Properties of crystals of space group I4/mmm: Fermi velocity, density of states near the Fermi level and mean nearest-neighbour distance

This table contains Fermi velocity, density of states near the Fermi level and mean nearest-neighbour distance of 7 crystals of space group I4/mmm, computed at the RPBE level with GPAW 26.7.0.

| crystal | mean Fermi velocity (×10⁵ m/s) | DOS within 0.2 eV of the Fermi level (states/eV per atom) | mean nearest-neighbour distance (Å) |
|---|---|---|---|
| In | 14.023 | 0.48 | 3.39 |
| LiAl3 | 10.652 | 0.35 | 2.87 |
| HfAl3 | 6.425 | 0.33 | 2.81 |
| TaAl3 | 3.424 | 0.17 | 2.75 |
| WGe2 | 4.526 | 0.30 | 2.72 |
| MoGe2 | 3.819 | 0.26 | 2.71 |
| Cr2Al | 2.579 | 0.90 | 2.48 |

Where the Fermi velocity is higher, the mean nearest-neighbour distance is usually larger too. An exception is seen for WGe2 and TaAl3: WGe2 has the higher Fermi velocity of the two (4.526 ×10⁵ m/s against 3.424 ×10⁵ m/s), yet its mean nearest-neighbour distance is smaller (2.72 Å against 2.75 Å). The mean nearest-neighbour distance is largest for In and smallest for Cr2Al, with values of 3.39 Å and 2.48 Å respectively.